**Crystals that contain vanadium and their calculated formation energy and density of states near the Fermi level**

The table below contains 19 crystals that contain vanadium, together with their formation energy and density of states near the Fermi level as calculated in GPAW with r2SCAN. Unlike the other columns, the mean atomic mass is not calculated but taken from the formula.

```
crystal	formation energy (eV/atom)	mean atomic mass (u)	DOS within 0.2 eV of the Fermi level (states/eV per atom)
Ta2VMoC4 (C2/m)	-0.4746	69.6	0.4
V3Pb (P6_3/mmc)	0.1215	90.0	1.2
Ti3VSi2Ge2 (Pmmm)	-0.4106	49.5	0.6
NbVSi2 (R-3m)	-0.1159	50.0	0.8
Nb3VCN3 (Pmm2)	-1.0083	48.0	0.5
Hf2TiVN4 (P4mm)	-1.6744	64.0	0.5
HfVW2Si4 (Pmm2)	-0.1322	88.7	0.5
TiVMoN3 (Imm2)	-1.0727	39.5	0.6
HfVO4 (P4/mmm)	-2.9342	48.9	0.1
V2WMo (Heusler)	-0.0960	95.4	0.7
VWSi4 (Cmmm)	-0.3480	57.9	0.3
VRuCN (P3m1)	-0.2646	44.5	0.5
V3Sn (Pm-3n)	-0.1172	67.9	1.3
Ta4VC5 (C2/m)	-0.6897	83.5	0.3
ZrTi2VSi4 (Pmm2)	-0.4636	43.8	0.5
Ti2V2Si3Ge (Pm)	-0.5286	44.3	0.6
Nb2VCN2 (P-6m2)	-0.9198	46.1	0.4
V3Re7 (P3m1)	0.1157	145.6	1.2
V4GeSn3 (Cm)	0.3089	79.1	0.8
```

Crystals with a higher formation energy tend to have a higher density of states near the Fermi level as well. An exception is found in VWSi4 and TiVMoN3: although the formation energy of VWSi4 is higher (-0.3480 eV/atom against -1.0727 eV/atom), its density of states near the Fermi level is lower than that of TiVMoN3 (0.3 states/eV per atom against 0.6 states/eV per atom).

Although the formation energy of NbVSi2 (-0.1159 eV/atom) is close to that of V3Sn (-0.1172 eV/atom), their density of states near the Fermi level differs clearly: 0.8 states/eV per atom against 1.3 states/eV per atom. Of all crystals listed, V4GeSn3 has the highest formation energy (0.3089 eV/atom), while HfVO4 has the lowest (-2.9342 eV/atom).